The following table gives density of states near the Fermi level and work function for 11 films with (100) faces. Each value is a calculated one. The method is PBE, and the program is SIESTA. Before these calculations, the structures were relaxed with a different method, PBEsol.

```
crystal,crystal structure,film,DOS within 0.2 eV of the Fermi level (states/eV per atom),work function (eV)
Rh2IrSn(100),I4/mmm,4.0 Å,1.2,4.385
NiPtW(100),Imm2,6.8 Å,0.8,4.394
Co6Ir(100),C2/m,4.1 Å,1.0,4.269
Ti2Si3Ge(100),C2,4.2 Å,0.6,4.091
GaPd2Sb(100),–,"7 Å, Sb at the surface",0.4,4.399
Ca2CuCl2O2(100),I4/mmm,7.7 Å,0.3,4.992
CoNiIrSi6(100),Imm2,5.7 Å,0.4,4.720
GaCoAgSb(100),Pmn2_1,7.8 Å,0.8,4.068
TiPdSi2(100),Pmn2_1,7.8 Å,0.5,4.294
CoNi2Si6(100),I4/mmm,5.7 Å,0.5,4.787
PtSi(100),Pnma,11.2 Å,0.3,4.919
```

Crystals with a larger work function mostly have a lower density of states near the Fermi level. An exception is Rh2IrSn(100). Its work function of 4.385 eV is larger than the 4.091 eV of Ti2Si3Ge(100). Its density of states near the Fermi level of 1.2 states/eV per atom is higher than the 0.6 states/eV per atom of Ti2Si3Ge(100). NiPtW(100) likewise goes against the tendency when set beside TiPdSi2(100). Its work function of 4.394 eV exceeds the 4.294 eV of TiPdSi2(100). However, the density of states near the Fermi level of NiPtW(100) is higher: 0.8 states/eV per atom, against 0.5 states/eV per atom for TiPdSi2(100).